A survey of mean nearest-neighbour distance and minimum direct gap in films with (100) faces

Using VASP with PBE, the mean nearest-neighbour distance and minimum direct gap were calculated for 8 films with (100) faces, and the results are gathered in the table.

```
crystal         crystal structure                    film  mean nearest-neighbour distance (Å)  minimum direct gap (eV)
Ga4SbAsP2(100)                  –  8 Å, Sb at the surface                                2.398                     1.70
In5As4P(100)                I-4m2                   8.7 Å                                2.631                     0.83
KMgSb(100)                 P4/nmm                   4.8 Å                                3.007                     1.08
Al4GaP5(100)                I-4m2                   5.8 Å                                2.355                     0.60
Al2SbAs(100)                P-4m2                  14.8 Å                                2.555                     1.07
Si3Pb2C5(100)                  C2                   7.5 Å                                1.885                     0.49
HfTiO4(100)                 I-4m2                   7.8 Å                                1.911                     3.25
SiGeO4(100)                  Cmmm                  12.3 Å                                1.783                     2.55
```

The minimum direct gap spans from 0.49 eV for Si3Pb2C5(100) up to 3.25 eV for HfTiO4(100). Within this table, the minimum direct gap and the mean nearest-neighbour distance show no clear relation to each other.